**Tabulated density and lattice parameter a for crystals of the CsCl type**

Collected below are the density and lattice parameter a of 14 crystals of the CsCl type, obtained from revPBE calculations carried out with SIESTA. The column for mean atomic mass stands apart from the others, being derived from the formula rather than calculated.

```
crystal  density (g/cm³)   a (Å)  mean atomic mass (u)
ZrOs               13.07  3.2945                140.73
HfRu               13.36  3.2634                139.78
NiW                14.70  3.0149                121.27
LiHg                9.62  3.2964                103.77
ZrRu                9.00  3.2859                 96.15
GaRu                9.96  3.0537                 85.40
YZn                 5.53  3.5909                 77.14
NbV                 7.37  3.1877                 71.92
AlAg                6.38  3.2736                 67.43
ZnCu                8.18  2.9691                 64.46
AlRu                7.77  3.0140                 64.03
MnZn                7.03  3.0510                 60.16
ZrSi                5.31  3.3413                 59.65
YMg                 3.34  3.8324                 56.61
```

Of the crystals listed, NiW has the highest density, at 14.70 g/cm³, and YMg the lowest, at 3.34 g/cm³. Crystals with a higher density tend to have a higher mean atomic mass as well. Counter to this trend, the density of AlRu (7.77 g/cm³) is higher than that of YZn (5.53 g/cm³), and yet the mean atomic mass of AlRu (64.03 u) is lower than that of YZn (77.14 u). Of the two, YZn has both the heavier atoms and the lower density. The volume per atom resolves this: 23.2 Å³ for YZn, 13.7 Å³ for AlRu. With density defined as mass over volume per atom, the larger room per atom in YZn accounts for the difference.